### A table of crystals of space group I-4m2 with their band gaps

Below are 17 crystals of space group I-4m2. Their band gaps come from HSE06 calculations carried out in VASP. Each crystal structure had been relaxed with r2SCAN beforehand. The mean atomic mass was obtained from the chemical formula rather than from the calculations.

<table>
<tr><th>crystal</th><th>band gap (eV)</th><th>mean atomic mass (u)</th></tr>
<tr><td>Si2C3</td><td>2.090</td><td>18.44</td></tr>
<tr><td>Al2GaP3</td><td>2.268</td><td>36.10</td></tr>
<tr><td>LiLaNb2O7</td><td>3.065</td><td>40.33</td></tr>
<tr><td>Zn4CdO5</td><td>1.860</td><td>45.39</td></tr>
<tr><td>ScTaO4</td><td>4.175</td><td>48.32</td></tr>
<tr><td>Al2GaAs3</td><td>2.078</td><td>58.08</td></tr>
<tr><td>AlIn4P5</td><td>1.830</td><td>64.11</td></tr>
<tr><td>In3AsN2</td><td>0.000</td><td>74.57</td></tr>
<tr><td>Al2GaSb3</td><td>1.379</td><td>81.49</td></tr>
<tr><td>Mg3Hg2Se5</td><td>1.435</td><td>86.90</td></tr>
<tr><td>In3SbP2</td><td>0.627</td><td>88.03</td></tr>
<tr><td>GeSb2Se4</td><td>0.000</td><td>90.29</td></tr>
<tr><td>In5Sb2As3</td><td>0.191</td><td>104.24</td></tr>
<tr><td>Cd4HgSe5</td><td>1.108</td><td>104.51</td></tr>
<tr><td>Ga3In2Sb5</td><td>0.419</td><td>104.76</td></tr>
<tr><td>In3Sb2As</td><td>0.202</td><td>110.48</td></tr>
<tr><td>GeBi2Te4</td><td>0.207</td><td>143.00</td></tr>
</table>

Replacing one element by the next one down its group lowers the band gap each time: Al2GaP3 2.268 eV, Al2GaAs3 2.078 eV, Al2GaSb3 1.379 eV. Comparing any two crystals, the one with the larger band gap usually has the lower mean atomic mass. For Cd4HgSe5 and In3AsN2, the band gap is 1.108 eV and 0.000 eV, and the mean atomic mass is 104.51 u and 74.57 u. Here the crystal with the larger band gap has the higher mean atomic mass, against the tendency. Averaged over the 3 crystals that contain oxygen, the band gap is 3.033 eV. For the remaining crystals the mean is 0.988 eV.